This table holds change in volume per atom and distance to the site's neighbours for 9 point defects in crystals that contain nitrogen, all calculated in UPET 0.3.1 at the PET-OMat-S level.

```json
[
  {"crystal": "InN", "crystal structure": "wurtzite", "defect": "25% Pb", "change in volume (%)": 6.099, "mean distance to neighbours (Å)": 2.306},
  {"crystal": "ZrHfCN", "crystal structure": "R3m", "defect": "Na-doped, cell of 28 atoms", "change in volume (%)": 0.496, "mean distance to neighbours (Å)": 2.415},
  {"crystal": "Ge2SiN4", "crystal structure": "R3m", "defect": "Ga-doped, cell of 28 atoms", "change in volume (%)": 1.142, "mean distance to neighbours (Å)": 1.929},
  {"crystal": "Y2Sc2InN5", "crystal structure": "C2/m", "defect": "O-doped, cell of 30 atoms", "change in volume (%)": -0.124, "mean distance to neighbours (Å)": 2.424},
  {"crystal": "MgSiN2", "crystal structure": "R-3m", "defect": "Au-doped, cell of 28 atoms", "change in volume (%)": 4.008, "mean distance to neighbours (Å)": 2.297},
  {"crystal": "Hf4C3N", "crystal structure": "Pm-3m", "defect": "Se-doped, cell of 32 atoms", "change in volume (%)": 3.827, "mean distance to neighbours (Å)": 2.517},
  {"crystal": "Y2ScInN4", "crystal structure": "I-4m2", "defect": "Pb-doped, cell of 32 atoms", "change in volume (%)": 1.344, "mean distance to neighbours (Å)": 2.464},
  {"crystal": "Ga3AlN4", "crystal structure": "P3m1", "defect": "Cd-doped, +3% biaxial strain in the (0001) plane, cell of 32 atoms", "change in volume (%)": 1.341, "mean distance to neighbours (Å)": 2.192},
  {"crystal": "Al2PN", "crystal structure": "P3m1", "defect": "Ga-doped, −0.5% biaxial strain in the (0001) plane, cell of 36 atoms", "change in volume (%)": 0.157, "mean distance to neighbours (Å)": 2.135}
]
```

Change in volume per atom and distance to the site's neighbours show no clear relation in this table. The largest change in volume per atom in the table belongs to InN with 25% Pb (6.099 %), the smallest to O-doped Y2Sc2InN5 (−0.124 %).